The table below collects the band gap and density for 8 crystals that contain magnesium, computed with WC in SIESTA. As for the mean atomic mass, that's read straight off the formula rather than computed. Keep in mind that WC tends to give band gaps smaller than the measured values. Here the calculations say nothing about whether each crystal can be made. Some of them exist only on paper.

```
crystal,structure,band gap (eV),mean atomic mass (u),density (g/cm³)
Mg2Mn3O8,C2/m,0.8,26,4.3
MgPd,CsCl type,0.0,65,6.9
Sr2MgB2S6,C2/m,1.5,38,3.0
MgSnN2,P-6m2,0.0,43,5.3
Sr2MgB2Se6,C2/m,1.1,63,4.3
MgCu2O4,I4_1/a,0.5,31,5.3
Sr2MgB2O6,C2/m,4.7,29,4.2
MgZn2Al3Sb3Te3,Cm,1.4,82,4.5
```

Broadly, crystals with a higher density have a smaller band gap, though not every pair follows this. One exception is MgZn2Al3Sb3Te3 against Mg2Mn3O8: MgZn2Al3Sb3Te3 has the higher density (4.5 g/cm³ against 4.3 g/cm³), yet its band gap is larger, 1.4 eV against 0.8 eV. Of all the crystals here, MgPd gives the highest density, 6.9 g/cm³, and Sr2MgB2S6 the lowest density, 3.0 g/cm³.